# Computed values for crystals that contain gallium: band gaps

For 9 crystals that contain gallium, the band gaps were calculated with HSE03, using the unnamed code, and are collected in the table below. The geometry of each crystal was taken from a previous relaxation with PBEsol. The mean atomic mass in the table is fixed by the formula of each crystal, so no calculation is needed for it.

| crystal | structure | band gap (eV) | mean atomic mass (u) |
|---|---|---|---|
| Ga2SiGeO7 | Cm | 4.7 | 32.01 |
| ScZnGaO4 | R3m | 4.0 | 34.87 |
| AlGa4N5 | R3m | 3.1 | 37.59 |
| Sc2GaN3 | Cmc2_1 | 1.9 | 33.61 |
| Sc2GaN3 | P-3m1 | 1.5 | 33.61 |
| AlGa3In2As6 | C2 | 1.0 | 76.28 |
| GaP | NiAs type | 0.0 | 50.35 |
| GaRh3Ge2 | P6/mmm | 0.0 | 87.29 |
| AlGaSbN | P222_1 | 0.0 | 58.12 |

The mean atomic mass mostly runs against the band gap: crystals with a larger band gap generally show a lower mean atomic mass. Not every pair follows the tendency. AlGa4N5 has the larger band gap (3.1 eV, compared with 1.5 eV for Sc2GaN3 (P-3m1)), yet its mean atomic mass is higher (37.59 u, compared with 33.61 u).